This table lists change in volume per atom, density of states near the Fermi level and distance to the site's neighbours for 7 point defects in crystals that contain titanium, all calculated with HSEsol in the unnamed plane-wave code.

```json
[
  {"crystal": "Ti2N", "crystal structure": "I4_1/amd", "defect": "5% V", "change in volume (%)": -0.840, "DOS within 0.4 eV of the Fermi level (states/eV per atom)": 0.3, "mean distance to neighbours (Å)": 1.99},
  {"crystal": "Ti2Rh", "crystal structure": "I4/mmm", "defect": "V-doped, cell of 27 atoms", "change in volume (%)": -0.801, "DOS within 0.4 eV of the Fermi level (states/eV per atom)": 0.3, "mean distance to neighbours (Å)": 2.83},
  {"crystal": "Ti5Sn3", "crystal structure": "P6_3/mcm", "defect": "Sb-doped, cell of 32 atoms", "change in volume (%)": -0.106, "DOS within 0.4 eV of the Fermi level (states/eV per atom)": 0.5, "mean distance to neighbours (Å)": 2.87},
  {"crystal": "TiPt3", "crystal structure": "P6_3/mmc", "defect": "Au-doped, cell of 32 atoms", "change in volume (%)": 0.468, "DOS within 0.4 eV of the Fermi level (states/eV per atom)": 0.3, "mean distance to neighbours (Å)": 2.77},
  {"crystal": "TiS", "crystal structure": "NiAs type", "defect": "Zr-doped, cell of 36 atoms", "change in volume (%)": 1.345, "DOS within 0.4 eV of the Fermi level (states/eV per atom)": 0.4, "mean distance to neighbours (Å)": 2.51},
  {"crystal": "Ti2AlC", "crystal structure": "P6_3/mmc", "defect": "25% Sn", "change in volume (%)": 1.667, "DOS within 0.4 eV of the Fermi level (states/eV per atom)": 0.3, "mean distance to neighbours (Å)": 2.98},
  {"crystal": "Ti", "crystal structure": "hcp", "defect": "2.08% Sr", "change in volume (%)": 1.769, "DOS within 0.4 eV of the Fermi level (states/eV per atom)": 0.7, "mean distance to neighbours (Å)": 3.00}
]
```

In most cases, a crystal with a larger distance to the site's neighbours also has a larger change in volume per atom. It doesn't hold for V-doped Ti2Rh compared with Zr-doped TiS. Its distance to the site's neighbours is larger (2.83 Å against 2.51 Å), yet its change in volume per atom, at −0.801 %, is smaller than that of Zr-doped TiS, at 1.345 %. Ti with 2.08% Sr has the largest change in volume per atom here, 1.769 %. At the other end is Ti2N with 5% V, with −0.840 %.